I ran HSE03 calculations in VASP on 6 point defects in crystals that contain yttrium to get their maximum gap near the Fermi level and maximum atomic spin moment. The table gives the results. I used structures relaxed with r2SCAN as input for these calculations.

```
crystal    crystal structure                                      defect  max. gap near the Fermi level (eV)  max. spin moment of an atom (μB)
YScO3                 P2_1/m                 Y vacancy, cell of 29 atoms                               3.201                               0.4
LaYGeO5                   Pc            H interstitial, cell of 33 atoms                               2.971                               0.2
Y2TaNbO8                  C2   Y vacancy (site 1 of 2), cell of 23 atoms                               2.431                               0.6
YV2InO8                  I-4   V vacancy (site 2 of 2), cell of 23 atoms                               1.668                               1.0
Ba2YInTe5             Cmc2_1  Ba vacancy (site 2 of 2), cell of 35 atoms                               0.992                               0.3
YN                  P6_3/mmc                  Si-doped, cell of 48 atoms                               0.815                               0.2
```

I see no clear relation between the maximum atomic spin moment and the maximum gap near the Fermi level in this table.